This exercise uses 7 films with (111) faces. Their minimum direct gap, electron affinity and ionisation energy come from calculations with r2SCAN in GPAW. Structure relaxation was done earlier, with PBEsol.

| crystal | crystal structure | film | minimum direct gap (eV) | electron affinity (eV) | ionisation energy (eV) |
|---|---|---|---|---|---|
| Cs2HfCl6(111) | Fm-3m | 11.9 Å | 4.8 | 2.428 | 7.2 |
| PbF2(111) | fluorite | 10.2 Å | 4.7 | 2.151 | 6.8 |
| Si4Br(111) | – | 13 Å, H-capped, Br at the surface | 1.9 | 4.518 | 5.5 |
| Si(111) | diamond | 9.4 Å, H-capped | 2.2 | 3.639 | 5.0 |
| Ge(111) | diamond | 6.5 Å, H-capped | 1.0 | 3.795 | 4.8 |
| Li2O(111) | antifluorite | 15.9 Å | 3.4 | 0.699 | 4.1 |
| Mg2Sn(111) | antifluorite | 15.6 Å | 1.4 | 2.881 | 3.4 |

As a rule, the minimum direct gap is larger in the crystals whose ionisation energy is higher. The rule is not strict. The trend has exceptions. One is Si4Br(111). Its ionisation energy is 5.5 eV, above the 4.1 eV of Li2O(111). But its minimum direct gap, 1.9 eV, is smaller than the 3.4 eV of Li2O(111). Of all the crystals, Cs2HfCl6(111) has the highest ionisation energy. It is 7.2 eV. At the other end stands Mg2Sn(111), with 3.4 eV.